Each row below is one of 6 crystals of space group Pmm2 that contain carbon, with its minimum optical phonon frequency, lattice parameter a and maximum zone-centre phonon frequency without LO shift as calculated by tblite using GFN1-xTB.

\begin{tabular}{lrrr}
\hline
crystal & min. optical phonon at Γ (cm⁻¹) & a (Å) & max. phonon at Γ, no LO shift (cm⁻¹) \\
\hline
HfSi5Ge2C4 & 56 & 3.5234 & 741 \\
Si3Ge2PbC2 & 43 & 3.1805 & 832 \\
Si3PbC4 & 126 & 3.2516 & 808 \\
HfTi3C2N2 & 137 & 3.0779 & 575 \\
TiSi3C4 & -358 & 3.2277 & 1090 \\
Si3Ge3PbC & 54 & 3.9665 & 731 \\
\hline
\end{tabular}

If you sort by maximum zone-centre phonon frequency without LO shift, TiSi3C4 comes out on top with 1090 cm⁻¹, while HfTi3C2N2 sits at the bottom with 575 cm⁻¹. On the whole, minimum optical phonon frequency and maximum zone-centre phonon frequency without LO shift move in opposite directions here: a higher minimum optical phonon frequency usually comes with a lower maximum zone-centre phonon frequency without LO shift. One exception is Si3PbC4. Its minimum optical phonon frequency is higher than that of Si3Ge3PbC (126 cm⁻¹ against 54 cm⁻¹), yet its maximum zone-centre phonon frequency without LO shift is higher (808 cm⁻¹ against 731 cm⁻¹). In the phonon table below, a negative frequency stands for an imaginary one. An imaginary frequency means the structure is not stable in this form.